## Point defects in crystals that contain arsenic, distance to the site's neighbours and change in volume per atom

This table holds the calculated distance to the site's neighbours and change in volume per atom of 11 point defects in crystals that contain arsenic. The calculations were done in the unnamed code at the PBEsol level.

```
crystal     crystal structure                      defect  mean distance to neighbours (Å)  change in volume (%)
CuGe2As3                   Cc  Si-doped, cell of 36 atoms                           2.3981                -0.502
InAs                 wurtzite                    5.56% Si                           2.4176                -0.959
Ga5InAs6                 P3m1  Zn-doped, cell of 48 atoms                           2.4294                -0.539
Mg2Si2AsP3                 C2                     4.17% S                           2.4405                -0.414
ZnIn2SnAs4              I-42m   P-doped, cell of 32 atoms                           2.5137                -0.680
Al6SbAs5                 P3m1  Hg-doped, cell of 48 atoms                           2.5967                 0.583
GaInAs2                  P3m1  Sn-doped, cell of 32 atoms                           2.6347                 0.585
Al5GaAs3P3               P3m1  Pb-doped, cell of 48 atoms                           2.6457                 1.207
ZnGeAs2                 I-42d  Pb-doped, cell of 40 atoms                           2.6718                 1.650
AlIn5As6                   Cm  Pb-doped, cell of 48 atoms                           2.7447                 0.880
GaIn3As4                  R3m  Te-doped, cell of 32 atoms                           2.8081                 2.250
```

Looking at the change in volume per atom column, the values range from -0.959 % for InAs with 5.56% Si up to 2.250 % for Te-doped GaIn3As4. On the whole, a larger distance to the site's neighbours tends to come with a larger change in volume per atom. An exception: P-doped ZnIn2SnAs4 has a distance to the site's neighbours of 2.5137 Å and Si-doped CuGe2As3 one of 2.3981 Å, so the distance to the site's neighbours of P-doped ZnIn2SnAs4 is larger. Even so, the change in volume per atom of P-doped ZnIn2SnAs4 (-0.680 %) is smaller than that of Si-doped CuGe2As3 (-0.502 %).